For 7 crystals that contain gallium, the maximum zone-centre phonon frequency without LO shift, elastic constant C44 and electron mean free path at 300 K were calculated in the unnamed code with PBEsol, and the table collects the results.

| crystal | max. phonon at Γ, no LO shift (cm⁻¹) | C44 (GPa) | electron mean free path at 300 K (nm) |
|---|---|---|---|
| AlGaIr2 (P4/mmm) | 370.24 | 104.8 | 32.5 |
| V3Ga2WC2 (P3m1) | 708.72 | 156.4 | 6.8 |
| Y3GaO (Pm-3m) | 447.88 | 48.6 | 6.6 |
| Zr2GaSb3 (P-4m2) | 205.68 | 66.4 | 8.8 |
| Hf2GaC (R-3m) | 606.49 | 90.3 | 11.0 |
| Ga2Pt (antifluorite) | 170.00 | 29.1 | 7.8 |
| LaGa3Pt (I4mm) | 224.37 | 43.1 | 6.1 |

On the whole, the elastic constant C44 rose with the maximum zone-centre phonon frequency without LO shift, though not in every case. Y3GaO and AlGaIr2 went against this. Y3GaO had the higher maximum zone-centre phonon frequency without LO shift, 447.88 cm⁻¹ against 370.24 cm⁻¹, but its elastic constant C44, 48.6 GPa, was lower than the 104.8 GPa of AlGaIr2. V3Ga2WC2 had the highest maximum zone-centre phonon frequency without LO shift, 708.72 cm⁻¹, and Ga2Pt the lowest, 170.00 cm⁻¹.